Calculated volume per atom and Debye temperature of crystals of space group R-3m

In the table, 8 crystals of space group R-3m appear with their volume per atom and Debye temperature. Each value was calculated with MACE-MPA-0 in MACE.

```
crystal,volume per atom (Å³),elastic Debye temperature (K)
ZnCoTe2,21.181,219.3
AgW3,15.966,269.6
HgPb2B2O6,14.051,152.2
CuScO2,13.115,439.6
Zr5C2O3,12.734,504.0
Zr2Hf2SnO10,11.156,508.9
Sc2Al2InN5,10.648,700.7
LiCuO2,8.924,517.0
```

When the crystals were compared by Debye temperature and by volume per atom, a higher Debye temperature was mostly matched by a smaller volume per atom. This did not hold for ZnCoTe2 and HgPb2B2O6. Although the Debye temperature was higher for ZnCoTe2 (219.3 K) than for HgPb2B2O6 (152.2 K), the volume per atom of ZnCoTe2 (21.181 Å³) was larger than that of HgPb2B2O6 (14.051 Å³). Taking only the 5 crystals that contain oxygen, we obtained a mean volume per atom of 11.996 Å³, compared with 15.932 Å³ for all others. The largest volume per atom in the table belonged to ZnCoTe2, at 21.181 Å³, while LiCuO2 had the smallest volume per atom, at 8.924 Å³.